Calculations with WC in FLEUR gave the minimum direct gaps of the 14 crystals that contain gallium in this table. All crystal structures had first been relaxed with PBE. Only the mean atomic mass is taken from the formula. The calculations do not supply it.

```
crystal	structure	mean atomic mass (u)	minimum direct gap (eV)
ScAl2GaN4	P3m1	28.08	2.73
AlGa3O6	R3	33.21	3.10
ScAlGaInO6	Cm	35.25	2.60
Ga3InO6	Cm	42.00	1.24
ScGa2InN4	Pm	44.41	1.38
AlGa3P4	Cm	45.01	1.29
Ga2PN	P-4m2	46.11	0.35
AlGaIn2N4	P3m1	47.80	0.31
AlGa2AsP2	P3m1	50.55	1.16
LaGaO3	R-3c	51.33	3.37
Sr2TaGaO6	C2/m	52.19	4.05
LuGa2InO6	Cm	52.52	1.62
La2GaInO6	R-3	55.84	3.12
CaGaSnH	P3m1	57.38	0.65
```

No clear link between minimum direct gap and mean atomic mass appears in these data. Those that contain oxygen, 7 in all, average 2.73 eV in minimum direct gap. The remaining crystals average 1.12 eV.

AlGa3O6 and La2GaInO6 nearly match in minimum direct gap (3.10 eV, 3.12 eV). In mean atomic mass they clearly do not (33.21 u, 55.84 u). The minimum direct gap ranges from 0.31 eV for AlGaIn2N4 to 4.05 eV for Sr2TaGaO6.

Some of these crystals exist only on paper, and calculations like these do not show which can be made.